### Maximum atomic spin moment and change in volume per atom of vanadium-doped crystals from calculation

Listed below are 11 vanadium-doped crystals with their maximum atomic spin moment and change in volume per atom, all calculated with PBE in GPAW.

```
crystal     crystal structure                                                               defect  max. spin moment of an atom (μB)  change in volume (%)
Si2Ge3SnN8                 Pm                                            V-doped, cell of 28 atoms                              0.89                 0.742
Sr2TiSnO6                I4/m                                            V-doped, cell of 40 atoms                              0.91                -0.269
Ge3N4                  P6_3/m                                            V-doped, cell of 28 atoms                              0.88                 0.642
HfTi3O8                  Cmmm                                            V-doped, cell of 24 atoms                              0.87                -0.637
TaSi3C4                  P3m1                                            V-doped, cell of 32 atoms                              0.52                -1.441
BaSrTi2O6                P4mm                                            V-doped, cell of 30 atoms                              0.81                -0.778
Ti2Pt2SiGe                R3m  V-doped, −0.8% biaxial strain in the (0001) plane, cell of 24 atoms                              1.11                -0.214
TiO2                     Pnma                                            V-doped, cell of 24 atoms                              0.85                -1.217
Si2GeC                    R3m                                            V-doped, cell of 28 atoms                              1.89                 0.588
GaF3                     R-3c                                            V-doped, cell of 32 atoms                              1.80                 0.817
Si3Ge3N8                   Cc                                            V-doped, cell of 28 atoms                              0.89                 0.561
```

Among all entries, V-doped Si2GeC shows the largest maximum atomic spin moment (1.89 μB) and V-doped TaSi3C4 the smallest (0.52 μB). Sorting by change in volume per atom shows a tendency: the larger the change in volume per atom, the larger the maximum atomic spin moment, with some departures. Consider V-doped Ge3N4 and V-doped Sr2TiSnO6. Although the change in volume per atom of V-doped Ge3N4 is larger (0.642 % against -0.269 %), its maximum atomic spin moment is smaller: 0.88 μB against 0.91 μB. V-doped Si2Ge3SnN8 is another exception: its change in volume per atom is larger than that of V-doped Ti2Pt2SiGe (0.742 % vs. -0.214 %), yet its maximum atomic spin moment is smaller (0.89 μB vs. 1.11 μB).